### Table of density of states near the Fermi level and mean nearest-neighbour distance for films with (010) faces that contain indium

PBEsol calculations in VASP supplied the density of states near the Fermi level and mean nearest-neighbour distance of the 10 films with (010) faces that contain indium in the following table.

| crystal | crystal structure | film | DOS within 0.2 eV of the Fermi level (states/eV per atom) | mean nearest-neighbour distance (Å) |
|---|---|---|---|---|
| MgAlIn(010) | – | 9 Å, Al at the surface | 0.47 | 2.90 |
| MgIn2Sb(010) | Cm | 8.2 Å | 0.39 | 2.97 |
| In2Pd(010) | I4/mmm | 3.7 Å | 0.51 | 2.73 |
| InPb(010) | C2/m | 13.7 Å | 0.53 | 3.25 |
| InNi2Sb(010) | Pmn2_1 | 6.1 Å | 0.79 | 2.46 |
| GaInSb2(010) | Cm | 8.6 Å | 0.34 | 2.79 |
| MgInCd(010) | – | 9 Å, Cd at the surface | 0.60 | 3.10 |
| In3AuSn(010) | Cm | 5.2 Å | 0.44 | 2.95 |
| AlIn3Pt2(010) | Cmmm | 18.8 Å | 0.43 | 2.63 |
| In5Sn(010) | C2/m | 5.1 Å | 0.48 | 3.02 |

Whether the density of states near the Fermi level is high or low tells little about the mean nearest-neighbour distance of these crystals. The highest density of states near the Fermi level belongs to InNi2Sb(010) (0.79 states/eV per atom) and the lowest to GaInSb2(010) (0.34 states/eV per atom).